Using GPAW 26.7.0 at the PBE level, I obtained the distance to the site's neighbours, change in volume per atom and substitution energy for 13 point defects in crystals that contain germanium, as tabulated below.

| crystal | crystal structure | defect | mean distance to neighbours (Å) | change in volume (%) | substitution energy (eV) |
|---|---|---|---|---|---|
| WGe2 | I4/mmm | Ga-doped, cell of 27 atoms | 2.749 | -0.086 | -0.2 |
| Ge7C | P-43m | N-doped, cell of 32 atoms | 2.166 | 0.476 | -0.1 |
| Si5Ge6Sn | Pm | Ga-doped, cell of 24 atoms | 2.470 | 0.677 | 0.1 |
| Ge4Sn | R3m | P-doped, cell of 30 atoms | 2.459 | -1.679 | 0.1 |
| GeSiC2 | R3m | Al-doped, cell of 28 atoms | 2.037 | 0.865 | 0.2 |
| Ge2Sn | P3m1 | Si-doped, cell of 24 atoms | 2.617 | -0.620 | 0.2 |
| SiGe2Sn | P3m1 | In-doped, cell of 32 atoms | 2.612 | -0.379 | 0.2 |
| Si5Ge6Pb | P3m1 | Sb-doped, cell of 36 atoms | 2.630 | 1.468 | 0.8 |
| Si2Ge5Sn | P3m1 | Bi-doped, cell of 32 atoms | 2.712 | 1.281 | 0.9 |
| Si5Ge7 | P3m1 | Bi-doped, cell of 36 atoms | 2.733 | 2.718 | 1.2 |
| Co4Si3Ge | R3 | Sn-doped, cell of 32 atoms | 2.664 | 1.989 | 1.3 |
| Si2GeC | Pmm2 | Sb-doped, cell of 32 atoms | 2.525 | 2.253 | 1.4 |
| Ge5SnN8 | R-3m | C-doped, cell of 28 atoms | 2.065 | 0.911 | 2.5 |

In terms of change in volume per atom, Bi-doped Si5Ge7 (2.718 %) and P-doped Ge4Sn (-1.679 %) mark the two ends of the set. I observe a tendency for the substitution energy to increase along with the change in volume per atom, with some exceptions. An exception is found for N-doped Ge7C and Si-doped Ge2Sn: the change in volume per atom of N-doped Ge7C is larger (0.476 % against -0.620 %), yet its substitution energy is lower (-0.1 eV against 0.2 eV). Among the crystals, 8 contain silicon. Their mean change in volume per atom is 1.359 %, compared with -0.200 % for the others. Defect energies are given for neutral defects, with atoms exchanged with the pure elements.